Using Quantum ESPRESSO with AM05, we computed the band gaps of 8 crystals that contain bismuth, and the table reports the results. The calculations start from structures that had been relaxed with rev-vdW-DF2. Only the mean atomic mass is not a computed quantity here, as it is determined by the formula.

| crystal | band gap (eV) | mean atomic mass (u) |
|---|---|---|
| GeBi4Te7 (P-3m1) | 0.4 | 150.1 |
| MnBi2Te4 (R-3m) | 0.4 | 140.5 |
| GeBi2Sb2Te7 (P3m1) | 0.2 | 135.6 |
| Ge2Bi2Te5 (R3m) | 0.2 | 133.5 |
| TaPb2BiO6 (Pmm2) | 1.3 | 90.0 |
| Ba2TaBiO6 (Pmm2) | 1.9 | 76.1 |
| RuBiO3 (P4mm) | 0.0 | 71.6 |
| BiFeO3 (P4mm) | 0.5 | 62.6 |

Sorting the crystals by mean atomic mass does not bring any clear order into their band gaps. The largest band gap in the table belongs to Ba2TaBiO6 (1.9 eV), and the smallest to RuBiO3 (0.0 eV).

It should be kept in mind that these calculations do not establish whether every crystal listed can be made. Some exist only on paper.